Using WC calculations run in FLEUR, the Fermi velocity and density of states near the Fermi level were determined for 9 crystals that contain zinc. The results are shown below. The crystal structures used here had been relaxed beforehand with PBE. Of the quantities in the table, the mean atomic mass is the one that follows from the formula rather than from a calculation.

| crystal | structure | mean atomic mass (u) | mean Fermi velocity (×10⁵ m/s) | DOS within 0.2 eV of the Fermi level (states/eV per atom) |
|---|---|---|---|---|
| ZnCu | CsCl type | 64 | 13.38 | 0.25 |
| YZn | CsCl type | 77 | 2.98 | 1.15 |
| ZnInNiSb | P3m1 | 90 | 7.66 | 0.40 |
| ZnTe | rock salt | 96 | 6.28 | 0.52 |
| ZnGeTe2 | R-3m | 98 | 7.00 | 0.31 |
| Zn2GaPt | F-43m | 99 | 8.48 | 0.31 |
| LaZn | CsCl type | 102 | 4.04 | 1.07 |
| DyZn | CsCl type | 114 | 0.47 | 8.08 |
| ZnPbTe2 | R-3m | 132 | 5.60 | 0.19 |

In these crystals, a higher density of states near the Fermi level generally goes along with a lower Fermi velocity. The trend does not hold for every pair. For ZnInNiSb the density of states near the Fermi level is 0.40 states/eV per atom, higher than the 0.19 states/eV per atom of ZnPbTe2, but the Fermi velocity of ZnInNiSb is 7.66 ×10⁵ m/s, which is higher than the 5.60 ×10⁵ m/s found for ZnPbTe2. The two ends of the range in density of states near the Fermi level are marked by DyZn, with 8.08 states/eV per atom, and by ZnPbTe2, with 0.19 states/eV per atom.